### Point defects in crystals that contain arsenic: outward shift of the neighbours, maximum shift of a host atom and defect formation energy

The table holds calculated outward shift of the neighbours, maximum shift of a host atom and defect formation energy for 21 point defects in crystals that contain arsenic. The method was PET-OMAD-S, and the program was UPET 0.3.1.

```
crystal      crystal structure                                                               defect  mean outward shift of neighbours (Å)  max. shift of a host atom (Å)  defect formation energy (eV)
Al2Ga4As3P3                 Pm           Al-on-Ga antisite (next to 2 As and 2 P), cell of 24 atoms                                  0.00                           0.01                        -0.282
AlGa2As3                  Imm2                                  Al-on-Ga antisite, cell of 30 atoms                                  0.00                           0.00                        -0.237
Ga3InAsP3                 P3m1                                   P-on-As antisite, cell of 32 atoms                                 -0.06                           0.08                        -0.152
Ga4In3Sb6As                 Cm                    Ga-on-In antisite (site 3 of 3), cell of 28 atoms                                 -0.13                           0.14                        -0.142
Ga3As2P                  I-4m2                                   As-on-P antisite, cell of 30 atoms                                  0.07                           0.07                         0.151
Cu4SbAs                   P4mm           Cu vacancy (next to 2 As, 8 Cu and 2 Sb), cell of 23 atoms                                 -0.08                           0.61                         0.193
Ga4InAs2P3                 R3m                    In-on-Ga antisite (site 2 of 4), cell of 30 atoms                                  0.13                           0.15                         0.324
AlGaAsN                   P3m1                                  Ga-on-Al antisite, cell of 36 atoms                                  0.00                           0.03                         0.619
Si3As4                   P-43m                                  As-on-Si antisite, cell of 28 atoms                                  0.11                           0.12                         0.723
AlGa2Sb2As                Imm2                                  Sb-on-Al antisite, cell of 30 atoms                                  0.21                           0.24                         1.543
In4Sb3As                 P-43m                                  In-on-As antisite, cell of 32 atoms                                  0.12                           0.12                         1.619
BaSrPd4As4                C2/m                           As vacancy (site 2 of 2), cell of 29 atoms                                  0.26                           0.54                         1.743
La2Al2GaAs                Imm2                                  La-on-Ga antisite, cell of 30 atoms                                 -0.12                           0.62                         1.762
AlGa5As6                  P3m1                    As-on-Ga antisite (site 3 of 5), cell of 36 atoms                                  0.10                           0.10                         1.897
Al4Ga2As5P                P3m1                    As-on-Ga antisite (site 1 of 2), cell of 36 atoms                                  0.10                           0.12                         1.898
TaSiAs                  P4/nmm  As vacancy, +1% biaxial strain in the (001) plane, cell of 23 atoms                                  0.00                           0.06                         2.414
Ga3SbAsP                  P3m1                                         As vacancy, cell of 23 atoms                                 -0.49                           1.60                         2.583
BaAg2As2                I4/mmm                                         Ba vacancy, cell of 24 atoms                                 -0.04                           0.11                         3.485
Sc5As4Se                  I4/m                 Sc vacancy (next to 4 As and 2 Se), cell of 29 atoms                                  0.00                           0.05                         3.818
Ba7Ga4As9                 Pmmn                           Ba vacancy (7-fold site), cell of 39 atoms                                 -0.02                           0.42                         3.963
SrZrAs2                   R-3m                                         Sr vacancy, cell of 27 atoms                                 -0.03                           0.07                         4.023
```

The As vacancy in Ga3SbAsP has the largest maximum shift of a host atom in the table, 1.60 Å. The smallest maximum shift of a host atom belongs to the Al-on-Ga antisite in AlGa2As3, with 0.00 Å. Compare the defect formation energy with the maximum shift of a host atom. No clear pattern appears. Split the table in two. The 5 crystals that contain antimony have a mean maximum shift of a host atom of 0.54 Å. The rest have 0.16 Å.

All defects here are neutral, and the energies refer to exchange of atoms with the pure elements.